Calculated bulk modulus, density and volume per atom of crystals of space group Pm-3m

The table below lists the bulk modulus, density and volume per atom of 12 crystals of space group Pm-3m, all calculated at the AM05 level with VASP 6.6.1.

```
crystal  bulk modulus (GPa)  density (g/cm³)  volume per atom (Å³)
Bi                    51.31            10.32                  33.6
Sn                    53.45             7.05                  28.0
Sb                    63.46             7.04                  28.7
Se                    78.83             6.06                  21.6
As                    90.91             6.40                  19.4
S                     93.30             3.26                  16.3
BaB6                 149.34             4.39                  10.9
CaB6                 151.79             2.47                  10.1
YB6                  177.04             3.77                   9.7
LaB6                 179.99             4.80                  10.1
TaV3C4               328.95             8.43                   9.4
TaMo3C4              359.55            10.42                  10.3
```

In most cases, the crystal with the larger volume per atom of a given pair is the one with the lower bulk modulus. The tendency does not hold for TaMo3C4 and YB6. Although the volume per atom of TaMo3C4 is larger (10.3 Å³ as against 9.7 Å³), its bulk modulus of 359.55 GPa is higher than the 177.04 GPa of YB6. No crystal in the table exceeds TaMo3C4 in bulk modulus (359.55 GPa), and none falls below Bi (51.31 GPa).